## Defect formation energy, maximum shift of a host atom and outward shift of the neighbours for a set of point defects in crystals that contain indium

We start with a table of 9 point defects in crystals that contain indium. Its columns show the defect formation energy, maximum shift of a host atom and outward shift of the neighbours, each calculated with VASP at the PBEsol level.

| crystal | crystal structure | defect | defect formation energy (eV) | max. shift of a host atom (Å) | mean outward shift of neighbours (Å) |
|---|---|---|---|---|---|
| InSbSe3 | – | Sb-on-In antisite, sheet, cell of 20 atoms | 0.412 | 0.103 | 0.05 |
| ScInPt | P-62m | In-on-Sc antisite, cell of 27 atoms | 1.653 | 0.066 | 0.00 |
| ScInN2 | P4/mmm | N-on-In antisite, cell of 32 atoms | 4.123 | 0.466 | -0.01 |
| LaInPt4 | I-4m2 | In vacancy, +1% biaxial strain in the (001) plane, cell of 23 atoms | 0.976 | 0.242 | -0.02 |
| AlInSbAs | R3m | As vacancy, cell of 27 atoms | 1.066 | 1.959 | -0.04 |
| In3AsP2 | I-4m2 | P-on-As antisite, cell of 30 atoms | -0.038 | 0.064 | -0.06 |
| In7As2P5 | Imm2 | P-on-As antisite, cell of 28 atoms | -0.029 | 0.078 | -0.06 |
| In7Pt3 | Im-3m | Pt-on-In antisite (7-fold site), cell of 40 atoms | 2.486 | 0.223 | -0.08 |
| Al2InP3 | Imm2 | P vacancy (next to 3 Al and 1 In), cell of 29 atoms | 3.753 | 0.569 | -0.20 |

In this table, the outward shift of the neighbours and the maximum shift of a host atom show no clear relation to each other. If we pick out the 3 crystals that contain phosphorus, their average outward shift of the neighbours is -0.11 Å. For the others, it is -0.02 Å. Of the crystals in the table, the Sb-on-In antisite in InSbSe3 has the largest outward shift of the neighbours, at 0.05 Å, and the P vacancy in Al2InP3 has the smallest, at -0.20 Å.